Gallium-doped crystals: maximum gap near the Fermi level and maximum atomic spin moment

We calculated maximum gap near the Fermi level and maximum atomic spin moment for 11 gallium-doped crystals with PBE, using GPAW, and put the results in the table below. The structures themselves were relaxed beforehand with PBEsol.

| crystal | crystal structure | defect | max. gap near the Fermi level (eV) | max. spin moment of an atom (μB) |
|---|---|---|---|---|
| CrGeTe3 | – | Ga-doped, sheet, cell of 30 atoms | 0.27 | 2.80 |
| LiC | Immm | Ga-doped, cell of 32 atoms | 1.01 | 0.19 |
| SiGeSnN4 | Cc | Ga-doped, cell of 28 atoms | 1.73 | 0.06 |
| SiGe5N8 | F-43m | Ga-doped, cell of 28 atoms | 2.05 | 0.05 |
| Ge2SiN4 | I-42d | Ga-doped, cell of 28 atoms | 2.51 | 0.04 |
| Mg2TiGeO6 | R3 | Ga-doped, cell of 40 atoms | 3.30 | 0.06 |
| TiSiO4 | P2 | Ga-doped, cell of 36 atoms | 3.74 | 0.10 |
| Si3N4 | I-43d | Ga-doped, cell of 28 atoms | 3.93 | 0.04 |
| ZrGeO4 | I4_1/a | Ga-doped, cell of 24 atoms | 3.95 | 0.07 |
| ZrSiO4 | F-43m | Ga-doped, cell of 24 atoms | 4.77 | 0.06 |
| SiO2 | P4_12_12 | Ga-doped, cell of 24 atoms | 5.24 | 0.09 |

The 7 crystals that contain silicon have a mean maximum atomic spin moment of 0.06 μB, the rest 0.78 μB. Between maximum atomic spin moment and maximum gap near the Fermi level there's no clear relation in this table.